### Calculated lattice parameter c and density of crystals of space group C222

The following table gathers 8 crystals of space group C222. For each of them, the lattice parameter c and density were obtained by calculation with rev-vdW-DF2 in CP2K.

| crystal | c (Å) | density (g/cm³) |
|---|---|---|
| Hf2TaSi2Ge4 | 6.9391 | 9.7 |
| TiSi2O6 | 5.8337 | 2.3 |
| AlGaIn4Bi4P2 | 6.3875 | 6.1 |
| Ta3Si2Ge4 | 6.7429 | 10.3 |
| Zr2HfTiO8 | 5.5975 | 5.5 |
| Hf3Si2Ge4 | 7.0207 | 9.3 |
| In3As2P | 6.1209 | 5.1 |
| Al4GaInAs6 | 5.8144 | 4.2 |

The density spans a range from 2.3 g/cm³ for TiSi2O6 up to 10.3 g/cm³ for Ta3Si2Ge4. On the whole, the density is higher where the lattice parameter c is larger. This is a tendency, not a strict law. The tendency does not hold for TiSi2O6 and Zr2HfTiO8. Here the crystal with the larger lattice parameter c, TiSi2O6 (5.8337 Å against 5.5975 Å), has the lower density: 2.3 g/cm³ against 5.5 g/cm³. Among the 3 crystals that contain germanium, the mean density is 9.8 g/cm³. The remaining crystals have a mean of 4.6 g/cm³.